Below are the refractive index at 589 nm, refractive index at 193 nm and extinction coefficient at 193 nm for 10 crystals that contain oxygen. All values were calculated with rev-vdW-DF2 using VASP 6.6.1.

| crystal | structure | refractive index at 589 nm | refractive index at 193 nm | extinction coefficient at 193 nm |
|---|---|---|---|---|
| CO2 | Cmce | 1.585 | 1.928 | 0.000 |
| SiO2 | CdI2 type | 1.777 | 2.009 | 0.029 |
| RuO4 | C2/c | 3.093 | 1.760 | 0.795 |
| Ge2O3 | R-3 | 2.273 | 1.910 | 0.836 |
| MoO3 | P2_1/m | 2.872 | 1.827 | 0.969 |
| Sn2O3 | R-3 | 2.494 | 1.849 | 1.043 |
| Mg2ZnSn3O6 | Pm | 3.100 | 1.590 | 1.263 |
| Mg2ZnGe3O6 | Pm | 2.807 | 1.837 | 1.425 |
| Lu2Ge2O5 | P-3m1 | 2.911 | 2.026 | 1.486 |
| BiFeO3 | P4mm | 3.104 | 1.691 | 2.012 |

Looking at the refractive index at 589 nm column, the highest value belongs to BiFeO3 (3.104) and the lowest to CO2 (1.585). In most cases, a crystal with a higher refractive index at 193 nm has a lower refractive index at 589 nm. The tendency does not hold for Lu2Ge2O5 and Ge2O3: Lu2Ge2O5 has the higher refractive index at 193 nm, 2.026 against 1.910, but a higher refractive index at 589 nm, 2.911 against 2.273. Although SiO2 and Lu2Ge2O5 match closely in refractive index at 193 nm, at 2.009 and 2.026, their refractive index at 589 nm is clearly different, 1.777 against 2.911.